Crystals that contain sulfur: density and maximum atomic spin moment

The following table gathers 7 crystals that contain sulfur, together with their density and maximum atomic spin moment as calculated at the PBE level in VASP 6.6.1.

```
crystal   structure  density (g/cm³)  max. spin moment of an atom (μB)
KFeS2          C2/c            2.637                               2.7
VSnS4          Imma            3.750                               1.0
VMnCoS4        Imma            4.067                               3.8
MnAsS          Pnma            4.279                               3.7
VZnSO2       P4/mmm            4.370                               0.7
MnCoNiS4       Imma            4.692                               2.7
LaFeS3          R3m            4.786                               2.8
```

The maximum atomic spin moment is largest for VMnCoS4, at 3.8 μB, and smallest for VZnSO2, at 0.7 μB. Knowing the density of a crystal here tells you little about its maximum atomic spin moment, since the two show no clear connection. If we split the table into the 3 crystals that contain manganese and the remaining ones, the mean maximum atomic spin moment is 3.4 μB for the first group and 1.8 μB for the second.

These results do not establish that every crystal listed can be made, and some of them exist only on paper.